## A computational survey of band gaps in crystals of space group P-31m

I calculated the band gaps of 9 crystals of space group P-31m with HSE06@PBE in GPAW and list the results in the table below. The structures used here had been relaxed beforehand with PBEsol, a different method. The mean atomic mass in the table is not a result of the calculations but follows directly from each formula.

| crystal | band gap (eV) | mean atomic mass (u) |
|---|---|---|
| SrAs2O6 | 5.27 | 37.1 |
| CaLiAlF6 | 4.95 | 20.9 |
| SrCaSb4O12 | 4.66 | 44.8 |
| CaSb2O6 | 4.59 | 42.2 |
| Ta2PbO6 | 3.98 | 73.9 |
| MgPbSb4O12 | 3.53 | 50.6 |
| CdSb2O6 | 3.32 | 50.2 |
| Al5InAg6O12 | 2.63 | 45.4 |
| HgAs2O6 | 2.40 | 49.6 |

A higher mean atomic mass mostly goes along with a smaller band gap in this set. An exception is found for Ta2PbO6 and Al5InAg6O12: the mean atomic mass of Ta2PbO6 is higher (73.9 u against 45.4 u), yet its band gap is larger (3.98 eV against 2.63 eV). MgPbSb4O12 and HgAs2O6 form a further counterexample. Here MgPbSb4O12 has the higher mean atomic mass, 50.6 u compared with 49.6 u for HgAs2O6, whereas its band gap, 3.53 eV, is larger than the 2.40 eV found for HgAs2O6. A nearly identical mean atomic mass (44.8 u for SrCaSb4O12, 45.4 u for Al5InAg6O12) does not imply a similar band gap: the values are 4.66 eV and 2.63 eV.